## Formation energy, band gap and mean nearest-neighbour distance of crystals that contain zinc

For 11 crystals that contain zinc, formation energy, band gap and mean nearest-neighbour distance as calculated with LDA using SIESTA. Mean atomic mass: from the formula, not from the calculations.

| crystal | structure | formation energy (eV/atom) | band gap (eV) | mean nearest-neighbour distance (Å) | mean atomic mass (u) |
|---|---|---|---|---|---|
| Zn4Te2SeS | P3m1 | -0.3954 | 0.5 | 2.457 | 78.5 |
| TiZn3 | Cu3Au type | -0.2166 | 0.0 | 2.673 | 61.0 |
| NaZnHI2 | Pmmm | -0.7872 | 0.3 | 2.539 | 68.6 |
| ZnPbSe2 | I4/mcm | -0.4834 | 0.0 | 2.668 | 107.6 |
| Zn2Ga2S5 | P-3m1 | -0.8083 | 0.0 | 2.410 | 47.8 |
| ZnCdHgS3 | P3m1 | -0.6936 | 0.6 | 2.393 | 79.1 |
| ZnGaPS | R3m | -0.5847 | 1.9 | 2.326 | 49.5 |
| Ba2Ca2Zn3HgO8 | P4/mmm | -2.3024 | 0.0 | 2.115 | 55.0 |
| Mg2ZnCd3Te2Se4 | Cm | -0.6520 | 0.9 | 2.550 | 85.2 |
| ZnCN2 | R-3m | -0.2283 | 1.9 | 1.470 | 26.4 |
| ZnAu | CsCl type | -0.2523 | 0.0 | 2.685 | 131.2 |

On the whole, the larger the mean nearest-neighbour distance, the higher the mean atomic mass. For TiZn3 the mean nearest-neighbour distance is larger than for ZnCdHgS3 (2.673 Å, 2.393 Å), but the mean atomic mass is lower (61.0 u, 79.1 u). The largest mean nearest-neighbour distance belongs to ZnAu at 2.685 Å, the smallest mean nearest-neighbour distance to ZnCN2 at 1.470 Å. As is usual for LDA, the band gaps here are likely smaller than measured.